# Crystals of space group C2/m: volume per atom and density

The values in this table are volume per atom and density for 9 crystals of space group C2/m, calculated in UPET at the PET-OMat-S+D3(BJ) level. Keep in mind that the average atomic mass is simply worked out from the formula and involves no calculation of the crystal.

| crystal | mean atomic mass (u) | volume per atom (Å³) | density (g/cm³) |
|---|---|---|---|
| LiCrO2 | 23 | 8.9 | 4.25 |
| Ti3SiO8 | 25 | 9.8 | 4.23 |
| Sc3AlN4 | 27 | 10.6 | 4.27 |
| Sc3GaN4 | 33 | 10.9 | 4.97 |
| Sc3InN4 | 38 | 11.6 | 5.48 |
| SbAsS3 | 59 | 22.6 | 4.30 |
| Na2LaLuS4 | 61 | 22.7 | 4.47 |
| InAuCl4 | 76 | 26.3 | 4.78 |
| Sb2TeSe2 | 106 | 28.2 | 6.23 |

Of all the entries, Sb2TeSe2 comes out with the largest volume per atom (28.2 Å³) and LiCrO2 with the smallest (8.9 Å³). There is no exception here: the sequence by mean atomic mass matches the sequence by volume per atom entry for entry. Going down the group in the series Sc3AlN4 10.6 Å³, Sc3GaN4 10.9 Å³, Sc3InN4 11.6 Å³, the volume per atom rises at every step. Among the crystals, 3 contain nitrogen. Their average volume per atom is 11.0 Å³, against 19.8 Å³ for the rest of the table.